## Crystals that contain aluminium: minimum direct gap and effective electron mass

The table lists the minimum direct gap and effective electron mass of 11 crystals that contain aluminium, as calculated with rSCAN in VASP 6.6.1. The calculations were done on structures that had previously been relaxed with PBEsol. Unlike the other columns, the mean atomic mass follows directly from the formula.

```
crystal,structure,minimum direct gap (eV),mean atomic mass (u),electron mass (mₑ)
AlGa7Sb8,P-4m2,0.59,93.1,0.035
Al3Ga4As7,R3m,1.32,63.2,0.081
La5AlO9,R3,4.38,57.7,3.211
AlB3As4,P-43m,1.04,44.9,0.233
Al2GaAsP2,P3m1,2.13,43.4,0.339
Sr3NbAlO7,I4mm,0.96,41.2,0.422
LaYAl2O6,Fm-3m,3.64,37.8,0.508
LaYAl2O6,I-42m,4.21,37.8,0.639
ScAlGaInO6,R3,3.77,35.2,0.361
Al3Ga4N7,R3m,2.95,32.7,0.236
ScAl3O6,R3,5.85,22.2,2.646
```

For La5AlO9, an effective electron mass of 3.211 mₑ is calculated, which is the largest in the table. The smallest effective electron mass is that of AlGa7Sb8, 0.035 mₑ. Crystals with a larger minimum direct gap tend to have a larger effective electron mass as well. This does not hold for every pair. Al3Ga4N7 has a larger minimum direct gap than Sr3NbAlO7 (2.95 eV against 0.96 eV), but a smaller effective electron mass (0.236 mₑ against 0.422 mₑ). Among the listed crystals, 6 contain oxygen. Their mean effective electron mass is 1.298 mₑ, against 0.185 mₑ for the others.